**Calculated formation energy, density and mean nearest-neighbour distance for a set of crystals of two elements**

Below are PBE values of formation energy, density and mean nearest-neighbour distance for 17 crystals of two elements, obtained with VASP 6.6.1. Mean atomic masses derive from the chemical formulas, not from the calculations.

| crystal | structure | formation energy (eV/atom) | mean atomic mass (u) | density (g/cm³) | mean nearest-neighbour distance (Å) |
|---|---|---|---|---|---|
| Au3Pd | C2/m | -0.0687 | 174.3 | 16.795 | 2.8627 |
| InAu2 | P6_3/mmc | -0.0975 | 169.6 | 14.289 | 2.8342 |
| MnW | Cmmm | 0.1162 | 119.4 | 14.239 | 2.5842 |
| MnHg3 | P4/mmm | 0.2721 | 164.2 | 12.736 | 3.0826 |
| Hf2Nb | P-3m1 | 0.1529 | 150.0 | 11.697 | 2.9406 |
| Cu2Sn | I4/mmm | 0.0790 | 81.9 | 8.438 | 2.6480 |
| Fe7Co | C2/m | -0.0121 | 56.2 | 8.137 | 2.4537 |
| MoSi | Cmmm | -0.0389 | 62.0 | 7.112 | 2.5339 |
| ScCd2 | I4_1/amd | -0.1807 | 89.9 | 6.769 | 3.0989 |
| BaGe3 | R-3m | -0.3021 | 88.8 | 5.756 | 2.8994 |
| RuSi | zinc blende | 0.2903 | 64.6 | 5.713 | 2.3015 |
| ZnF2 | fluorite | -2.1590 | 34.5 | 5.231 | 2.2006 |
| Al2Ni | C2/c | -0.3649 | 37.6 | 4.631 | 2.5846 |
| GeS | NiAs type | -0.1161 | 52.3 | 4.206 | 2.7488 |
| Rb2O | R-3m | -0.9231 | 62.3 | 2.995 | 2.7939 |
| MgAl2 | Cmmm | 0.0000 | 26.1 | 2.369 | 2.9240 |
| Sr5Ca3 | I4/mmm | 0.0175 | 69.8 | 2.325 | 4.1274 |

The density is highest for Au3Pd, at 16.795 g/cm³, and lowest for Sr5Ca3, at 2.325 g/cm³. Crystals with a higher density mostly have a higher mean atomic mass as well. ZnF2 and Sr5Ca3 run against this trend. The density of ZnF2 is higher (5.231 g/cm³ against 2.325 g/cm³), but its mean atomic mass is lower (34.5 u against 69.8 u). More room per atom (49.9 Å³, against 10.9 Å³ for ZnF2) makes Sr5Ca3 the less dense crystal, despite its heavier atoms.